**Values of density and volume per atom across crystals of space group Cmc2_1**

Below are calculated density and volume per atom for 12 crystals of space group Cmc2_1. The method throughout is GFN1-xTB, and the code is tblite. The mean atomic mass column is taken from the formula, not from any of the runs.

```
crystal   density (g/cm³)  volume per atom (Å³)  mean atomic mass (u)
In3AsP2              4.93                  27.0                    80
SiGe3Sn2             5.12                  26.1                    81
Ga4SbAs3             5.14                  25.3                    78
Si5Sn                2.89                  24.8                    43
Ga2InAs3             5.45                  24.3                    80
Ga2InP3              4.11                  23.4                    58
Al2InP3              3.16                  23.0                    44
Al2GaAs3             4.30                  22.4                    58
AlGa2P3              3.25                  22.1                    43
Al3AsP2              2.82                  21.4                    36
B3As2N               5.24                  10.4                    33
B3PN2                3.27                   7.7                    15
```

- There is a rough trend in the table: a higher mean atomic mass mostly comes with a larger volume per atom.
- An exception to watch for is Al2GaAs3. Its mean atomic mass of 58 u is above the 43 u of Si5Sn, and still its volume per atom (22.4 Å³) is smaller than that of Si5Sn (24.8 Å³).
- The volume per atom ranges from 7.7 Å³ for B3PN2 up to 27.0 Å³ for In3AsP2.